Here we look at 12 crystals of space group P6_3/mmc. For each one, the elastic constant C12, minimum optical phonon frequency, elastic constant C44 and elastic constant C13 were calculated with PET-OMat-S, using UPET.

| crystal | C12 (GPa) | min. optical phonon at Γ (cm⁻¹) | C44 (GPa) | C13 (GPa) |
|---|---|---|---|---|
| Li2InPb | 48.46 | -32.0 | 7.0 | -0.5 |
| CsZrCl3 | 9.61 | -33.2 | 8.2 | 11.5 |
| AlInTe3 | 45.41 | -80.9 | 13.5 | 26.9 |
| Ni2Pd | 260.46 | -63.1 | 11.9 | 74.8 |
| Ti2TaAlC2 | 89.18 | 54.0 | 121.3 | 85.4 |
| NiPdGe | 426.90 | 33.5 | 14.7 | 93.7 |
| YNbN2 | 112.86 | 112.5 | 158.1 | 117.4 |
| Ti4SiN3 | 134.41 | 72.0 | 155.3 | 154.1 |
| NiIrSi | 244.77 | -121.2 | 100.1 | 157.1 |
| NbVN2 | 159.77 | 126.0 | 224.0 | 161.3 |
| RuWN2 | 207.05 | 32.7 | 27.3 | 162.5 |
| ZrWN2 | 170.68 | 82.2 | 193.7 | 179.9 |

Of the crystals in the table, NbVN2 has the highest minimum optical phonon frequency, at 126.0 cm⁻¹, and NiIrSi has the lowest, at -121.2 cm⁻¹. There is a tendency here: the higher the elastic constant C44, the higher the minimum optical phonon frequency. It does not hold for every pair. Compare NiIrSi with Li2InPb. Although NiIrSi has the higher elastic constant C44 of the two (100.1 GPa and 7.0 GPa), its minimum optical phonon frequency of -121.2 cm⁻¹ is lower than the -32.0 cm⁻¹ of Li2InPb. Among the crystals in the table, 5 contain nitrogen. Their mean minimum optical phonon frequency is 85.1 cm⁻¹, whereas the mean for the others is -34.7 cm⁻¹. Look out for any negative numbers in this table. By convention, a negative phonon frequency represents an imaginary one, and that means the structure is not stable as it stands.